In the table that follows, 8 crystals of space group Pm are listed together with their density of states near the Fermi level and volume per atom, as calculated with PBEsol in VASP 6.6.1. The mean atomic mass given in the table is not a result of the calculations but follows directly from the formula.

```
crystal	mean atomic mass (u)	DOS within 0.2 eV of the Fermi level (states/eV per atom)	volume per atom (Å³)
ScNbNi2	64	0.7	14.738
MgZn2CuO4	35	0.4	11.737
MnAl5Co2NiPt	56	0.5	12.109
NiCu5Sn2	77	0.3	13.540
HfTiV2Si4	55	0.6	14.255
Pt2WMo	167	0.7	15.067
Al5Co2Cu	40	0.4	12.960
Ti2CoNiPd2Si2	60	0.7	13.227
```

A tendency is seen for the volume per atom to increase with the mean atomic mass: crystals with a higher mean atomic mass mostly show a larger volume per atom. Comparison of Ti2CoNiPd2Si2 with HfTiV2Si4 shows a departure from this pattern. The mean atomic mass of Ti2CoNiPd2Si2 is higher (60 u compared with 55 u), whereas its volume per atom is smaller (13.227 Å³ compared with 14.255 Å³). The largest volume per atom in the table is found for Pt2WMo (15.067 Å³), and the smallest volume per atom for MgZn2CuO4 (11.737 Å³). A mean volume per atom of 12.746 Å³ is obtained for the 3 crystals that contain copper, as compared with 13.879 Å³ for the others.

Not all of the crystals considered here are necessarily accessible in practice. Calculations of this kind do not decide that question, and some of the crystals exist only on paper.